**Crystals that contain indium and their calculated formation energy, elastic constant C44 and elastic constant C12**

The table below lists the formation energy, elastic constant C44 and elastic constant C12 of 10 crystals that contain indium, all calculated with MACE-MPA-0 in MACE.

| crystal | structure | formation energy (eV/atom) | C44 (GPa) | C12 (GPa) |
|---|---|---|---|---|
| AlInO3 | R-3 | −2.3938 | 80.5 | 137.0 |
| Li4InAu2Sn | R3m | −0.5094 | 20.4 | 37.4 |
| Zr4GaIn | P-6m2 | −0.3337 | 50.9 | 88.5 |
| AlIn4Sb2As3 | R3m | −0.1923 | 17.3 | 34.6 |
| Nb6InSi | Pm-3 | −0.1800 | 59.8 | 81.4 |
| Ti2In | P6_3/mmc | −0.1364 | 51.8 | 105.6 |
| InNi6As | P4/mmm | −0.1265 | 88.6 | 141.1 |
| InAs | rock salt | −0.0484 | 18.8 | 33.3 |
| GaInP2 | P4/mmm | 0.0198 | 32.4 | 74.0 |
| InCuAg | P3m1 | 0.0948 | 8.8 | 74.5 |

On the whole, crystals with a higher elastic constant C12 also tend to have a higher elastic constant C44, although the trend is not without exceptions. InCuAg and Li4InAu2Sn run against this tendency. Although the elastic constant C12 of InCuAg is higher, 74.5 GPa as against 37.4 GPa, its elastic constant C44 (8.8 GPa) is lower than that of Li4InAu2Sn (20.4 GPa). Of all the crystals listed, InNi6As has the highest elastic constant C44 (88.6 GPa) and InCuAg the lowest (8.8 GPa).